## Log entry: formation energy, density, basal-plane product of resistivity and mean free path and minimum optical phonon frequency of crystals that contain indium

For 8 crystals that contain indium we now have formation energy, density, basal-plane product of resistivity and mean free path and minimum optical phonon frequency, calculated at the PBEsol level in VASP 6.6.1. They are all in the table.

| crystal | formation energy (eV/atom) | density (g/cm³) | basal-plane product of resistivity and mean free path (×10⁻¹⁶ Ω m²) | min. optical phonon at Γ (cm⁻¹) |
|---|---|---|---|---|
| In2CuAg (P3m1) | 0.15 | 8.674 | 8.73 | 37.9 |
| InBi (P4/nmm) | -0.01 | 9.179 | 25.32 | 43.9 |
| InCu2Au (P3m1) | 0.14 | 11.584 | 11.79 | 48.5 |
| In2Cu2Au (P3m1) | -0.09 | 10.498 | 10.64 | 62.8 |
| In4AuPd (P4/mmm) | -0.33 | 9.466 | 10.45 | 66.9 |
| In4NiCu (P4/mmm) | -0.10 | 8.157 | 9.58 | 72.3 |
| In4NiAg (P4/mmm) | -0.09 | 8.188 | 10.20 | 72.9 |
| In4NiAu (P4/mmm) | -0.20 | 9.371 | 10.28 | 74.9 |

InBi comes out with the largest basal-plane product of resistivity and mean free path, 25.32 ×10⁻¹⁶ Ω m². The smallest basal-plane product of resistivity and mean free path belongs to In2CuAg, at 8.73 ×10⁻¹⁶ Ω m². There is a general tendency for a higher density to come with a larger basal-plane product of resistivity and mean free path. In2Cu2Au and InBi don't fit this. The density of In2Cu2Au is higher (10.498 g/cm³ vs. 9.179 g/cm³), but its basal-plane product of resistivity and mean free path of 10.64 ×10⁻¹⁶ Ω m² is smaller than the 25.32 ×10⁻¹⁶ Ω m² of InBi.